### Fermi velocity and density of states near the Fermi level in a set of crystals of two elements

This table collects calculated Fermi velocity and density of states near the Fermi level for 12 crystals of two elements, obtained with vdW-DF-cx in SIESTA. The calculations used crystal structures that had been relaxed beforehand with PBE. The mean atomic mass is taken from the formula, so it is not an output of the calculations.

| crystal | structure | mean Fermi velocity (×10⁵ m/s) | DOS within 0.2 eV of the Fermi level (states/eV per atom) | mean atomic mass (u) |
|---|---|---|---|---|
| CoPd | C2/m | 2.59 | 1.22 | 83 |
| FeNi | WC type | 3.35 | 0.88 | 57 |
| V2H | C2/m | 3.38 | 0.72 | 34 |
| NiRu2 | CdI2 type | 3.59 | 1.43 | 87 |
| CoRu2 | CdI2 type | 3.77 | 1.46 | 87 |
| MnPt3 | Cu3Au type | 3.91 | 0.82 | 160 |
| TiSi | Cmmm | 4.19 | 0.56 | 38 |
| NbN | NiAs type | 4.53 | 0.21 | 53 |
| Ga2Co | P4/mmm | 4.91 | 0.47 | 66 |
| SiC | rock salt | 5.05 | 0.16 | 20 |
| MoN | NiAs type | 6.82 | 0.49 | 55 |
| WMo | Cmmm | 7.62 | 0.54 | 140 |

The highest Fermi velocity belongs to WMo, at 7.62 ×10⁵ m/s, while CoPd has the lowest, at 2.59 ×10⁵ m/s. Crystals with a higher density of states near the Fermi level mostly have a lower Fermi velocity. The tendency does not hold for CoRu2 and FeNi. Although the density of states near the Fermi level of CoRu2 is higher (1.46 states/eV per atom against 0.88 states/eV per atom), its Fermi velocity is higher (3.77 ×10⁵ m/s against 3.35 ×10⁵ m/s).